This table holds net spin moment per atom, volume per atom, density and formation energy for 11 crystals of space group R-3. The values come from HSE06 calculations run in the unnamed plane-wave code.

| crystal | net moment per atom (μB) | volume per atom (Å³) | density (g/cm³) | formation energy (eV/atom) |
|---|---|---|---|---|
| Ba2SrRuO6 | 0.200 | 15.456 | 6.009 | -2.11 |
| CaLa2MnO6 | 0.300 | 12.974 | 6.000 | -2.93 |
| La2MnZnO6 | 0.300 | 11.751 | 6.983 | -2.66 |
| La2MnCdO6 | 0.300 | 12.860 | 6.987 | -2.53 |
| CoPtF6 | 0.375 | 13.011 | 5.871 | -1.90 |
| CoPtCl6 | 0.375 | 21.416 | 4.524 | -0.73 |
| CoPtBr6 | 0.375 | 25.660 | 5.933 | -0.54 |
| La2MnNiO6 | 0.500 | 11.521 | 7.025 | -2.69 |
| ZrCoO3 | 0.600 | 11.632 | 5.658 | -2.69 |
| MnNiF6 | 0.625 | 12.186 | 3.877 | -2.46 |
| MnCoF6 | 0.750 | 12.664 | 3.735 | -2.50 |

The density and the net spin moment per atom tend to move in opposite directions: a higher density usually comes with a smaller net spin moment per atom. La2MnNiO6 and CaLa2MnO6 go against this. The density is 7.025 g/cm³ for La2MnNiO6 and 6.000 g/cm³ for CaLa2MnO6, while the net spin moment per atom is 0.500 μB for La2MnNiO6 and 0.300 μB for CaLa2MnO6, so La2MnNiO6 has the larger net spin moment per atom despite its higher density. A mean density of 6.749 g/cm³ holds for the 4 crystals that contain lanthanum, compared with 5.087 g/cm³ for the others. No crystal here exceeds the density of La2MnNiO6, which is 7.025 g/cm³, and none falls below that of MnCoF6, which is 3.735 g/cm³. The density shows no steady trend along CoPtF6 5.871 g/cm³, CoPtCl6 4.524 g/cm³, CoPtBr6 5.933 g/cm³, although only one element is replaced, down its group.

Calculations of this kind do not show whether all of these crystals can be made, and some of them exist only on paper.